Below are the formation energy and effective hole mass of 11 crystals that contain oxygen. They were calculated, not measured. The method was PBEsol, and the program was VASP.

| crystal | formation energy (eV/atom) | hole mass (mₑ) |
|---|---|---|
| ScTaSn2O6 (Pmm2) | −2.40 | 0.522 |
| Mg3B2O6 (Pnnm) | −2.75 | 3.304 |
| Sr3HfGeO7 (I4mm) | −2.92 | 1.449 |
| Ca4S3O (Pm-3m) | −2.24 | 0.681 |
| Ge2SnO4 (Pbam) | −1.40 | 1.074 |
| Zr3HfO8 (P2) | −3.55 | 2.173 |
| NaCdBO3 (C2/c) | −1.85 | 1.528 |
| ZrTiO4 (C2/m) | −3.32 | 2.622 |
| ZrSi2SnO8 (Pm) | −2.57 | 1.731 |
| LaSc2FeO6 (R3) | −2.94 | 3.457 |
| K2SnPbO3 (C2) | −1.41 | 0.232 |

Crystals with a larger effective hole mass mostly have a lower formation energy. Compare Mg3B2O6 with Zr3HfO8. Mg3B2O6 has the larger effective hole mass of the two, 3.304 mₑ against 2.173 mₑ. Its formation energy is still higher, −2.75 eV/atom against −3.55 eV/atom. This pair is an exception. The mean effective hole mass is 0.890 mₑ for the 4 crystals that contain tin. For the rest it is 2.173 mₑ.